The table below lists the formation energy and net spin moment per atom of 7 crystals that contain ruthenium, calculated with PBEsol in SIESTA. The mean atomic mass is not a result of the calculations. It follows directly from the formula.

| crystal | structure | formation energy (eV/atom) | mean atomic mass (u) | net moment per atom (μB) |
|---|---|---|---|---|
| Sr2TiRuO6 | I4/m | −2.821 | 42.0 | 0.18 |
| Ba2TaRuO6 | Fm-3m | −2.728 | 65.3 | 0.10 |
| SrZrRuPbO6 | I-4 | −2.292 | 58.3 | 0.20 |
| TiRuO4 | P2_1/c | −2.024 | 35.5 | 0.07 |
| NbVRu2O8 | Immm | −1.987 | 39.5 | 0.09 |
| ScFe2RuO6 | R3 | −1.844 | 35.4 | 0.10 |
| Fe2PtRu | P4/mmm | −0.030 | 102.0 | 0.00 |

On the whole, the formation energy runs against the net spin moment per atom: where the net spin moment per atom is larger, the formation energy is usually lower. Compare ScFe2RuO6 with TiRuO4. The net spin moment per atom is 0.10 μB for ScFe2RuO6 and 0.07 μB for TiRuO4, so it is larger for ScFe2RuO6, yet the formation energy of ScFe2RuO6, −1.844 eV/atom, is higher than the −2.024 eV/atom of TiRuO4. Fe2PtRu shows the smallest net spin moment per atom (0.00 μB), and SrZrRuPbO6 the largest (0.20 μB).